Computed density of states near the Fermi level and degree of spin polarisation near the Fermi level of crystals of space group P-62m

I calculated density of states near the Fermi level and degree of spin polarisation near the Fermi level for 13 crystals of space group P-62m with LDA, using GPAW 26.7.0. The results are collected in the table below. I took the crystal structures from a previous relaxation with PBEsol.

| crystal | DOS within 0.2 eV of the Fermi level (states/eV per atom) | degree of spin polarisation (%) |
|---|---|---|
| Co3W3SiGe2 | 1.350 | 4 |
| Nb3Co3SiGe2 | 0.937 | 4 |
| MnCoP | 0.804 | 5 |
| CoMoGe | 1.379 | 10 |
| MnRuAs | 0.678 | 15 |
| NbMnSi | 0.770 | 29 |
| MnAuP | 0.764 | 30 |
| MnRhGe | 0.664 | 44 |
| CeHgPd | 2.644 | 52 |
| MnNiP | 0.658 | 55 |
| CeCdPd | 2.620 | 57 |
| Li6CoPb2 | 0.674 | 58 |
| CoRhAs | 1.258 | 83 |

I see no clear relation between the density of states near the Fermi level and the degree of spin polarisation near the Fermi level in this table. The mean degree of spin polarisation near the Fermi level is 12 % for the 3 crystals that contain silicon and 41 % for those that do not. A pair with similar density of states near the Fermi level but distinct degree of spin polarisation near the Fermi level is MnRuAs (0.678 states/eV per atom, 15 %) and Li6CoPb2 (0.674 states/eV per atom, 58 %).